For 10 crystals of space group Cm, the table gives density, formation energy and volume per atom as calculated with PBEsol in VASP 6.6.1. The mean atomic mass needs no calculation of the crystal, since the formula fixes it.

<table>
<tr><th>crystal</th><th>density (g/cm³)</th><th>mean atomic mass (u)</th><th>formation energy (eV/atom)</th><th>volume per atom (Å³)</th></tr>
<tr><td>Na3CuH4O4</td><td>2.7</td><td>16.7</td><td>−1.13</td><td>10.217</td></tr>
<tr><td>Ga3B3AsN5</td><td>4.8</td><td>32.2</td><td>−0.35</td><td>11.144</td></tr>
<tr><td>Al4Ga2AsN5</td><td>4.4</td><td>32.7</td><td>−0.89</td><td>12.249</td></tr>
<tr><td>Zr2HfNbO8</td><td>5.8</td><td>48.5</td><td>−3.29</td><td>13.790</td></tr>
<tr><td>Mg5PbSe3S3</td><td>3.5</td><td>55.2</td><td>−1.12</td><td>25.850</td></tr>
<tr><td>HfTiTaVSi8</td><td>6.6</td><td>56.9</td><td>−0.50</td><td>14.341</td></tr>
<tr><td>Ga3In3As2P4</td><td>4.9</td><td>68.9</td><td>−0.25</td><td>23.566</td></tr>
<tr><td>Ta2NbWO6</td><td>10.9</td><td>73.5</td><td>−2.16</td><td>11.190</td></tr>
<tr><td>In2B3Sb3As2</td><td>6.3</td><td>77.7</td><td>0.22</td><td>20.340</td></tr>
<tr><td>Ge2BiSb3Te8</td><td>7.0</td><td>124.3</td><td>−0.03</td><td>29.350</td></tr>
</table>

Crystals with a higher mean atomic mass mostly have a larger volume per atom as well, though not without exceptions. Against the trend, the volume per atom of Ta2NbWO6 (11.190 Å³) is smaller than that of Mg5PbSe3S3 (25.850 Å³), even though the mean atomic mass of Ta2NbWO6 is higher, 73.5 u against 55.2 u. For the 3 crystals that contain oxygen, the mean volume per atom comes to 11.732 Å³. The other crystals give a mean of 19.549 Å³.